Overview of band gap and electron affinity for films that contain antimony

Here we collect 8 films that contain antimony and their band gap and electron affinity. Every value was calculated with HSE06, using VASP 6.6.1.

\begin{tabular}{lrrrr}
\hline
crystal & crystal structure & film & band gap (eV) & electron affinity (eV) \\
\hline
RhSbS(001) & P2\_13 & 12.0 Å & 0.8 & 4.445 \\
AgSbS(100) & Pnma & 18.5 Å & 1.0 & 4.192 \\
Al3Ga3Sb2As3P(010) & Cm & 18.4 Å & 1.3 & 3.980 \\
GaAlSb2(110) & I-42d & 13.0 Å & 1.2 & 3.843 \\
ZnAlSbTe(11-20) & R3m & 8.7 Å & 1.9 & 3.546 \\
Ga4CdSb4S(11-20) & R3m & 4.3 Å & 1.8 & 3.530 \\
Li9BiSb2(001) & Immm & 20.8 Å & 1.2 & 2.874 \\
RbGaSbH(11-20) & P3m1 & 10.9 Å & 2.0 & 2.292 \\
\hline
\end{tabular}

There is a rough trend that the band gap is smaller where the electron affinity is larger. ZnAlSbTe(11-20) and Li9BiSb2(001) do not follow this. The electron affinity of ZnAlSbTe(11-20) is larger (3.546 eV versus 2.874 eV), but its band gap of 1.9 eV is larger than the 1.2 eV of Li9BiSb2(001).